In the table below are the mean nearest-neighbour distance and electron affinity of 12 sheets that contain titanium. These values were not taken from elsewhere but calculated by us with rev-vdW-DF2 in VASP.

```
crystal               form  mean nearest-neighbour distance (Å)  electron affinity (eV)
TiTe2         single layer                                 2.79                   5.329
TiMnI6        single layer                                 2.77                   5.318
Zr2HfTiSe8    single layer                                 2.63                   5.479
Zr2TiSe6      single layer                                 2.62                   5.484
ZrTi2Sn2Se10  single layer                                 2.62                   5.581
Hf2TiSe6      single layer                                 2.61                   5.436
Hf4TiSnS12        2 layers                                 2.50                   6.080
HfTiSe2S2     single layer                                 2.50                   5.602
Hf2TiS6       single layer                                 2.48                   5.751
TiCrCl6       single layer                                 2.37                   5.317
TiZnAs2S8         2 layers                                 2.23                   5.774
TiGeO3            2 layers                                 1.93                   4.138
```

We see no clear relation between the electron affinity and the mean nearest-neighbour distance in this table.